# Computed defect formation energy and gap between filled and empty levels of point defects in crystals that contain oxygen

This table gives calculated values of the defect formation energy and gap between filled and empty levels for 13 point defects in crystals that contain oxygen. The calculations used PBEsol and were carried out in Quantum ESPRESSO.

<table>
<tr><th>crystal</th><th>crystal structure</th><th>defect</th><th>defect formation energy (eV)</th><th>gap between filled and empty levels (eV)</th></tr>
<tr><td>K2NbSbO6</td><td>Pmm2</td><td>H interstitial, cell of 31 atoms</td><td>0.108</td><td>0.0</td></tr>
<tr><td>AlGaO3</td><td>R32</td><td>Al vacancy, cell of 39 atoms</td><td>12.196</td><td>0.0</td></tr>
<tr><td>LaYAl2O6</td><td>Imm2</td><td>Al vacancy, cell of 39 atoms</td><td>12.276</td><td>0.0</td></tr>
<tr><td>Mg4ZnCdO6</td><td>Cm</td><td>Mg vacancy (site 1 of 4), cell of 35 atoms</td><td>8.438</td><td>0.0</td></tr>
<tr><td>LiAlSn2O6</td><td>R3</td><td>Sn vacancy (site 1 of 2), cell of 39 atoms</td><td>9.903</td><td>0.0</td></tr>
<tr><td>Li2MnSiO4</td><td>I-42m</td><td>Si-on-Mn antisite, cell of 32 atoms</td><td>1.992</td><td>0.4</td></tr>
<tr><td>ZrTi2GeO8</td><td>Pm</td><td>O vacancy (site 7 of 8), cell of 23 atoms</td><td>6.099</td><td>0.5</td></tr>
<tr><td>Mg5ZnO6</td><td>Cmmm</td><td>O vacancy (site 4 of 4), cell of 23 atoms</td><td>5.611</td><td>1.5</td></tr>
<tr><td>Si2CSO</td><td>Cc</td><td>C vacancy, cell of 29 atoms</td><td>1.609</td><td>1.9</td></tr>
<tr><td>MgScGaO4</td><td>R3m</td><td>O vacancy (next to 1 Ga and 3 Sc), cell of 27 atoms</td><td>4.852</td><td>2.3</td></tr>
<tr><td>HfTiO4</td><td>I-4m2</td><td>Ti-on-Hf antisite, −1.6% biaxial strain in the (001) plane, cell of 30 atoms</td><td>1.224</td><td>2.4</td></tr>
<tr><td>Zr2HfTiO8</td><td>I-42m</td><td>O interstitial, cell of 25 atoms</td><td>1.748</td><td>3.1</td></tr>
<tr><td>BaSr2Hf3O9</td><td>P4/mmm</td><td>Ba-on-Sr antisite, cell of 30 atoms</td><td>−0.123</td><td>3.7</td></tr>
</table>

A comparison of averages gives a mean gap between filled and empty levels of 3.1 eV for the 3 crystals that contain hafnium, against 0.7 eV for all other entries. In general, the gap between filled and empty levels tends to be smaller where the defect formation energy is higher. A counterexample is provided by the O vacancy in Mg5ZnO6 and the H interstitial in K2NbSbO6. With a defect formation energy of 5.611 eV, the O vacancy in Mg5ZnO6 exceeds the 0.108 eV of the H interstitial in K2NbSbO6 in this respect, yet its gap between filled and empty levels is larger: 1.5 eV, as opposed to 0.0 eV for the H interstitial in K2NbSbO6.

Energies are given for neutral defects, with the pure elements serving as the reference for atoms added or removed.